The table below collects the ionisation energy and minimum direct gap for 8 films with (11-20) faces, computed with SCAN in VASP. These calculations start from structures relaxed earlier with another method, namely PBEsol.

```
crystal             crystal structure   film  ionisation energy (eV)  minimum direct gap (eV)
Cd5Se2S3(11-20)                   R3m  4.2 Å                   6.090                      2.4
GeSn2Te2Se(11-20)                P3m1  6.4 Å                   4.640                      0.6
Mg2AsCl(11-20)                    R3m  4.4 Å                   5.561                      2.3
Ca2SbBr(11-20)                  P-6m2  7.9 Å                   3.985                      1.7
CdSiN2(11-20)                     R3m  9.4 Å                   5.148                      0.6
AlN(11-20)                   wurtzite  9.4 Å                   6.101                      3.5
NaSbTeSe(11-20)                   R3m  6.3 Å                   4.711                      0.7
Zn2Cd3Se2S3(11-20)                R3m  4.1 Å                   6.135                      2.6
```

If we look down the ionisation energy column, Zn2Cd3Se2S3(11-20) has the highest ionisation energy, 6.135 eV, while Ca2SbBr(11-20) has the lowest ionisation energy, 3.985 eV. On the whole, ionisation energy and minimum direct gap go up together, in the sense that crystals whose ionisation energy is higher mostly have a larger minimum direct gap. One exception is CdSiN2(11-20) against Ca2SbBr(11-20): CdSiN2(11-20) has the higher ionisation energy (5.148 eV against 3.985 eV), yet its minimum direct gap is smaller, 0.6 eV against 1.7 eV.